Table of transverse speed of sound and elastic constant C11 for crystals that contain nitrogen

This table covers 12 crystals that contain nitrogen. For each crystal it gives transverse speed of sound and elastic constant C11, as calculated with PBEsol in Quantum ESPRESSO.

```
crystal          transverse speed of sound (km/s)  C11 (GPa)
HfSi5N8 (F-43m)                             5.041      401.4
ScInN2 (I-42d)                              2.888      172.3
TiNbN2 (P-6m2)                              5.204      557.5
Ga3P2N (P3m1)                               3.366      167.3
AgCNO (R3m)                                 0.908       30.4
TiMoN2 (P-6m2)                              5.562      614.7
YSc4N5 (I4/m)                               5.660      405.9
NbN (I4_1md)                                5.475      733.2
Sc4InN5 (I4/m)                              5.180      380.1
Ga2AsN (P-4m2)                              2.918      158.3
Ba2NCl (R-3m)                               2.030       71.2
SrZrN2 (R-3m)                               4.405      326.3
```

Crystals with a higher transverse speed of sound mostly have a higher elastic constant C11 as well. The rule has exceptions. Compare YSc4N5 with NbN. The transverse speed of sound of YSc4N5 is higher: 5.660 km/s against 5.475 km/s. The elastic constant C11 of YSc4N5 is lower: 405.9 GPa against 733.2 GPa. Of the crystals in the table, YSc4N5 has the highest transverse speed of sound, at 5.660 km/s. The lowest transverse speed of sound belongs to AgCNO, at 0.908 km/s.